The following table covers 10 crystals of space group P3m1. Their Grüneisen parameter and elastic constant C44 are not measured values but results of PBEsol calculations that I carried out with VASP.

```
crystal     Grüneisen parameter at 300 K  C44 (GPa)
ZnBeS2                               0.8         38
HgZnTe2                              0.6         15
ZnCd2S3                              0.5         18
MgCd2Te2Se                           0.4         12
ScAlInN3                             1.9        112
GaB2Sb3                              0.7         39
ScGaN2                               0.7         53
Ga2SbAs                              0.7         28
Cd2TeS                               0.5         12
AlNiCu                               2.1         58
```

The table shows a general trend of larger Grüneisen parameters in crystals with higher elastic constants C44. ScGaN2 does not fit this tendency: its elastic constant C44 is higher than that of ZnBeS2 (53 GPa against 38 GPa), yet its Grüneisen parameter is smaller (0.7 against 0.8). The 3 crystals that contain tellurium have a mean elastic constant C44 of 13 GPa, and the others one of 49 GPa.